Values of volume per atom, density and minimum direct gap were computed with RPBE in SIESTA 5.4.2 for 17 crystals that contain nitrogen. They are listed below. The mean atomic mass given in the table is obtained from the formula, not from the calculations.

| crystal | structure | mean atomic mass (u) | volume per atom (Å³) | density (g/cm³) | minimum direct gap (eV) |
|---|---|---|---|---|---|
| AlIn3N4 | Cm | 53.4 | 15.06 | 5.89 | 0.3 |
| Sc3AlN4 | Cmmm | 27.2 | 11.00 | 4.11 | 0.4 |
| Y2ScAlN4 | P2/m | 38.2 | 12.69 | 5.00 | 0.4 |
| YN | rock salt | 51.5 | 15.07 | 5.67 | 0.7 |
| ScAlN2 | I4_1/amd | 25.0 | 10.30 | 4.03 | 1.1 |
| ScN | P6_3/mmc | 29.5 | 13.85 | 3.54 | 1.2 |
| MgSiN2 | P3m1 | 20.1 | 11.41 | 2.93 | 1.3 |
| Ta3VN4O4 | Cm | 59.5 | 13.45 | 7.34 | 1.3 |
| YGa3N4 | Pm | 44.3 | 13.75 | 5.34 | 1.4 |
| Ga3AlN4 | P3m1 | 36.5 | 11.78 | 5.15 | 2.1 |
| Ga3AlN4 | Pm | 36.5 | 11.77 | 5.15 | 2.2 |
| ScAlN2 | R3m | 25.0 | 12.84 | 3.23 | 3.2 |
| Si3N4 | Fd-3m | 20.0 | 8.56 | 3.89 | 3.3 |
| Si3N4 | P6_3/m | 20.0 | 10.79 | 3.08 | 4.3 |
| AlBN2 | P3m1 | 16.5 | 8.43 | 3.24 | 5.0 |
| AlN | rock salt | 20.5 | 8.51 | 4.00 | 5.5 |
| BN | zinc blende | 12.4 | 6.02 | 3.42 | 8.8 |

The volume per atom is largest for YN (15.07 Å³) and smallest for BN (6.02 Å³). There is a tendency for the volume per atom to be larger in crystals whose mean atomic mass is higher. This does not hold for Y2ScAlN4 and ScN: Y2ScAlN4 has the higher mean atomic mass of the two, 38.2 u compared with 29.5 u, while its volume per atom of 12.69 Å³ is smaller than the 13.85 Å³ of ScN. For the 3 crystals that contain yttrium, the mean volume per atom is 13.84 Å³. The rest have a mean of 10.98 Å³.